The table lists the mean nearest-neighbour distance and maximum zone-centre phonon frequency without LO shift of 10 crystals of three elements, calculated with PET-OMat-S in UPET 0.3.1. Mean atomic masses were taken from the formulas and did not come from the calculations.

```json
[
  {"crystal": "ZrSi5N8", "structure": "I-4", "mean nearest-neighbour distance (Å)": 1.77, "mean atomic mass (u)": 25, "max. phonon at Γ, no LO shift (cm⁻¹)": 938.7},
  {"crystal": "MgCuO2", "structure": "P-6m2", "mean nearest-neighbour distance (Å)": 2.04, "mean atomic mass (u)": 30, "max. phonon at Γ, no LO shift (cm⁻¹)": 545.8},
  {"crystal": "CrWO6", "structure": "P4/mmm", "mean nearest-neighbour distance (Å)": 1.90, "mean atomic mass (u)": 41, "max. phonon at Γ, no LO shift (cm⁻¹)": 692.1},
  {"crystal": "BaNa2Si4", "structure": "Ima2", "mean nearest-neighbour distance (Å)": 2.71, "mean atomic mass (u)": 42, "max. phonon at Γ, no LO shift (cm⁻¹)": 486.7},
  {"crystal": "Ga3As2N5", "structure": "I-4m2", "mean nearest-neighbour distance (Å)": 2.03, "mean atomic mass (u)": 43, "max. phonon at Γ, no LO shift (cm⁻¹)": 571.1},
  {"crystal": "GaFe2Co", "structure": "F-43m", "mean nearest-neighbour distance (Å)": 2.47, "mean atomic mass (u)": 60, "max. phonon at Γ, no LO shift (cm⁻¹)": 262.9},
  {"crystal": "ZrVNi4", "structure": "C2/m", "mean nearest-neighbour distance (Å)": 2.49, "mean atomic mass (u)": 63, "max. phonon at Γ, no LO shift (cm⁻¹)": 287.6},
  {"crystal": "TiVGe4", "structure": "F222", "mean nearest-neighbour distance (Å)": 2.61, "mean atomic mass (u)": 65, "max. phonon at Γ, no LO shift (cm⁻¹)": 318.7},
  {"crystal": "Zr2NiPd", "structure": "P4/mmm", "mean nearest-neighbour distance (Å)": 2.81, "mean atomic mass (u)": 87, "max. phonon at Γ, no LO shift (cm⁻¹)": 184.6},
  {"crystal": "Pb5TeSe4", "structure": "R-3m", "mean nearest-neighbour distance (Å)": 3.13, "mean atomic mass (u)": 148, "max. phonon at Γ, no LO shift (cm⁻¹)": 146.7}
]
```

The highest maximum zone-centre phonon frequency without LO shift was found for ZrSi5N8, at 938.7 cm⁻¹. The lowest maximum zone-centre phonon frequency without LO shift belonged to Pb5TeSe4, at 146.7 cm⁻¹. As a tendency, the maximum zone-centre phonon frequency without LO shift was lower for crystals with a higher mean atomic mass. TiVGe4 was an exception when compared with GaFe2Co. Its mean atomic mass was higher, 65 u against 60 u, and yet its maximum zone-centre phonon frequency without LO shift was higher, 318.7 cm⁻¹ against 262.9 cm⁻¹.